For 12 films that contain copper, we calculated the mean nearest-neighbour distance, surface energy and work function with PBEsol in GPAW, and the results are collected below.

```
crystal         crystal structure    film  mean nearest-neighbour distance (Å)  surface energy (J/m²)  work function (eV)
MgAl2Cu(010)                 Cmcm   4.6 Å                                 2.52                    1.2                 3.8
CuW(100)                   P4/nmm   7.9 Å                                 2.50                    2.9                 4.1
ZrCuSi2(100)               P4/nmm   5.5 Å                                 2.48                    2.1                 4.3
InCuAg2(100)                I-4m2   8.1 Å                                 2.75                    1.1                 4.4
Al2Cu(101)                 I4/mcm   5.6 Å                                 2.47                    1.3                 4.5
Al3Cu4(100)                  C2/m  12.7 Å                                 2.51                    1.5                 4.5
Al4CuPt(11-20)               R-3m   6.2 Å                                 2.47                    1.5                 4.6
Al2CoCu(100)               Pmn2_1   4.1 Å                                 2.39                    1.6                 4.6
NiCu(110)                  P4/mmm  14.0 Å                                 2.45                    2.3                 5.0
Cu2AsCl(11-20)               P3m1  10.0 Å                                 2.29                    0.1                 5.3
CuO(101)                 P4_2/mmc   7.5 Å                                 1.87                    0.8                 5.5
Cu3Se2(100)               P-42_1m   9.4 Å                                 2.34                    1.2                 5.5
```

In this set, CuO(101) has the smallest mean nearest-neighbour distance, at 1.87 Å, and InCuAg2(100) the largest mean nearest-neighbour distance, at 2.75 Å. The mean nearest-neighbour distance and the work function run roughly against each other in this table, in that a larger mean nearest-neighbour distance usually comes with a smaller work function. Comparing InCuAg2(100) and CuW(100) shows an exception. The mean nearest-neighbour distance is larger for InCuAg2(100) (2.75 Å) than for CuW(100) (2.50 Å). The work function, however, is larger for InCuAg2(100) (4.4 eV) than for CuW(100) (4.1 eV).